# Overview of crystals that contain antimony with calculated density of states near the Fermi level and formation energy

The values in this table come from PBE calculations in GPAW and cover the density of states near the Fermi level and formation energy of 15 crystals that contain antimony. Unlike the other columns, the mean atomic mass requires no calculation beyond the formula.

```
crystal           DOS within 0.2 eV of the Fermi level (states/eV per atom)  mean atomic mass (u)  formation energy (eV/atom)
KLaPt2Sb2 (Pmm2)                                                      0.558                   135                     -0.7377
LuZrSb (I4/mmm)                                                       0.946                   129                     -0.7291
Y2GaSn2Sb (Amm2)                                                      0.398                   101                     -0.5663
Cd2SbCl (P3m1)                                                        0.201                    96                     -0.3451
SrCu2Sb2 (P-4m2)                                                      0.399                    92                     -0.0863
ZnGeSbP (Pmm2)                                                        0.179                    73                     -0.0489
Mn2AlSb (P2_1)                                                        0.496                    65                     -0.0069
In2SbAs (C222)                                                        0.416                   107                      0.0232
In3Sb (Pmm2)                                                          0.500                   117                      0.0443
InAu2Sb3 (P3m1)                                                       0.553                   146                      0.0563
ZnSiSb2 (P3m1)                                                        0.306                    84                      0.1026
Mn2BiSb (P-6m2)                                                       0.533                   110                      0.1066
BSbP2 (R3m)                                                           0.301                    49                      0.2125
AuB3Sb3 (Pm)                                                          0.375                    85                      0.5864
B2SbN (R3m)                                                           0.193                    39                      0.7788
```

The table shows a tendency for the density of states near the Fermi level to increase along with the mean atomic mass. The tendency does not hold between Cd2SbCl and Mn2AlSb: the mean atomic mass is 96 u for Cd2SbCl and 65 u for Mn2AlSb, but the density of states near the Fermi level is 0.201 states/eV per atom for Cd2SbCl and 0.496 states/eV per atom for Mn2AlSb, so Cd2SbCl has the lower density of states near the Fermi level. The highest density of states near the Fermi level belongs to LuZrSb (0.946 states/eV per atom), the lowest to ZnGeSbP (0.179 states/eV per atom).